For 15 crystals that contain gallium, the formation energy, maximum zone-centre phonon frequency without LO shift, volume per atom and minimum optical phonon frequency were calculated with PET-OMat-S+D3(BJ) in UPET. The results are given below.

```
crystal        structure  formation energy (eV/atom)  max. phonon at Γ, no LO shift (cm⁻¹)  volume per atom (Å³)  min. optical phonon at Γ (cm⁻¹)
Al3Ga5Te8           P3m1                      −0.309                                382.73                30.024                             11.4
Ga4Te3S             P3m1                      −0.365                                287.79                27.790                             18.8
GaTe               P-6m2                      −0.313                                277.13                29.775                             20.9
GaBiTe2Se            R3m                      −0.241                                166.89                27.988                             27.1
AlGaInSb3             Cm                      −0.043                                321.36                30.913                             28.0
AlGa4InSb6            R3                      −0.062                                309.67                29.869                             33.8
GaSbTe2S             R3m                      −0.203                                224.21                26.156                             36.8
Al2GaSbAs2          P3m1                      −0.229                                368.49                24.882                             46.6
Al3Ga2As3P2         Imm2                      −0.411                                435.62                21.738                             63.9
AlGa4As5              Cm                      −0.314                                363.77                22.917                             64.7
VGaC2             P6_3mc                       0.459                                855.28                11.964                             69.6
Ga2In3P5              C2                      −0.267                                365.45                23.233                             79.4
Sr2CaGa3Si3H3         R3                      −0.458                               1139.04                17.568                             99.3
Ga2InN3             C222                      −0.384                                641.40                12.827                            119.6
Ti2GaNi2P            R3m                      −0.717                                329.38                14.010                            139.4
```

As a rule, the minimum optical phonon frequency falls as the volume per atom rises, although individual crystals deviate. The tendency does not hold for AlGaInSb3 and Ga4Te3S. Although AlGaInSb3 has a larger volume per atom (30.913 Å³ against 27.790 Å³), its minimum optical phonon frequency is higher (28.0 cm⁻¹ against 18.8 cm⁻¹). Of the crystals listed, 5 contain tellurium. Their mean volume per atom is 28.347 Å³, while the others average 20.992 Å³. Of the crystals in the table, AlGaInSb3 has the largest volume per atom, at 30.913 Å³, and VGaC2 has the smallest volume per atom, at 11.964 Å³.

The calculations say nothing about whether all of these crystals can be made, and some of them exist only on paper.